Using Quantum ESPRESSO at the PBEsol level, we calculated the mean nearest-neighbour distance, work function and surface energy of 11 films that contain molybdenum. The results are tabulated below.

| crystal | crystal structure | film | mean nearest-neighbour distance (Å) | work function (eV) | surface energy (J/m²) |
|---|---|---|---|---|---|
| TiMoC2(10-10) | R-3m | 5.3 Å | 1.979 | 4.2 | 3.513 |
| Ti3MoN2(010) | Imm2 | 4.2 Å | 2.000 | 3.4 | 2.058 |
| LiMoO2(11-20) | R-3m | 4.1 Å | 2.002 | 3.0 | 1.941 |
| Ti2Mo2CN(100) | I-4m2 | 6.3 Å | 2.003 | 4.1 | 2.218 |
| W2MoN3(11-20) | P-6m2 | 5.7 Å | 2.078 | 4.5 | 2.131 |
| AlMoB(001) | Cmcm | 7.7 Å | 2.139 | 4.5 | 3.072 |
| MoP2(100) | C2/m | 3.7 Å | 2.419 | 4.7 | 1.682 |
| WMoSi4(110) | Cmme | 7.8 Å | 2.462 | 4.9 | 2.799 |
| WMo2Si2Ge4(001) | C2/m | 6.2 Å | 2.580 | 4.5 | 1.713 |
| WMo(010) | Cmme | 8.9 Å | 2.657 | 4.8 | 3.335 |
| W2Mo(001) | Fmmm | 13.4 Å | 2.674 | 4.9 | 3.490 |

Sorting the table by work function shows the mean nearest-neighbour distance generally increasing as well, with some exceptions. For TiMoC2(10-10) and LiMoO2(11-20) the pattern is reversed: TiMoC2(10-10) has the larger work function (4.2 eV vs 3.0 eV) but the smaller mean nearest-neighbour distance (1.979 Å vs 2.002 Å). Averaged over the 5 crystals that contain tungsten, the work function is 4.7 eV. The remaining crystals average 4.0 eV.